Maximum shift of a host atom and maximum gap near the Fermi level across point defects in crystals that contain tin

Calculations with r2SCAN+D3(BJ)-ATM in the unnamed plane-wave code supplied the maximum shift of a host atom and maximum gap near the Fermi level for the 12 point defects in crystals that contain tin listed here.

```
crystal     crystal structure                                               defect  max. shift of a host atom (Å)  max. gap near the Fermi level (eV)
Ba2TiSnO6               Fm-3m                  Sn-on-Ti antisite, cell of 40 atoms                          0.052                                 3.2
SiGeSn2O8                  P2                  Sn-on-Ge antisite, cell of 48 atoms                          0.154                                 3.1
GeSnO4                   Cmmm                     O interstitial, cell of 25 atoms                          0.704                                 2.1
GeSn3O8                  C2/m            O vacancy (site 1 of 3), cell of 35 atoms                          0.402                                 1.6
SnSiO4                 C222_1                         Sn vacancy, cell of 23 atoms                          0.769                                 1.5
Si2Ge3SnN8                 Pm                     N interstitial, cell of 29 atoms                          0.498                                 1.4
ZnSn3O4                   P-1           Sn vacancy (site 2 of 3), cell of 31 atoms                          0.501                                 1.3
Cd2SnO4                  Pbam                    Ti interstitial, cell of 29 atoms                          1.039                                 1.0
SiGe4SnN8                 I-4  N vacancy (next to 2 Ge and 1 Si), cell of 27 atoms                          0.219                                 0.9
PtSnSe2S2                P3m1                     O interstitial, cell of 25 atoms                          0.456                                 0.7
Cu4SnP10                  R3m           Cu vacancy (3-fold site), cell of 29 atoms                          0.108                                 0.7
Zr2Sn2SeS7                 Cm            S vacancy (site 3 of 5), cell of 23 atoms                          0.561                                 0.6
```

The maximum shift of a host atom does not appear to follow the maximum gap near the Fermi level in any recognisable way here. Of all the entries, the Ti interstitial in Cd2SnO4 shows the largest maximum shift of a host atom and the Sn-on-Ti antisite in Ba2TiSnO6 the smallest: 1.039 Å against 0.052 Å.